Band gaps of crystals that contain bismuth

We calculated the band gaps of 9 crystals that contain bismuth. The method was HSE06. The program was the unnamed code. The results are collected in the table below. The crystal structures were relaxed before these calculations. This was done with another method, LDA. One column is different from the others. The mean atomic mass comes from the formula, not from the calculations.

| crystal | mean atomic mass (u) | band gap (eV) |
|---|---|---|
| GaBiTeO2 (I4mm) | 87.66 | 0.000 |
| InBiTeO2 (I4mm) | 96.68 | 0.000 |
| Ga2In2Bi3F3 (R3) | 105.30 | 0.000 |
| LuTi2BiO6 (P4/mmm) | 57.57 | 0.000 |
| LuAl2BiO6 (P4/mmm) | 53.39 | 3.978 |
| YBiTeO2 (I4mm) | 91.50 | 1.648 |
| LaAl2BiO6 (P4/mmm) | 49.78 | 4.456 |
| InBiSO2 (I4mm) | 77.57 | 1.087 |
| LuSc2BiO6 (P4/mmm) | 56.99 | 2.392 |

There is a tendency in the table. Crystals with a higher mean atomic mass generally show a smaller band gap. It holds for most crystals, but not necessarily for all. Be careful with this trend. For YBiTeO2, the mean atomic mass is 91.50 u and the band gap is 1.648 eV. For LuTi2BiO6, the mean atomic mass is 57.57 u and the band gap is 0.000 eV. Here the higher mean atomic mass comes with a band gap that is larger.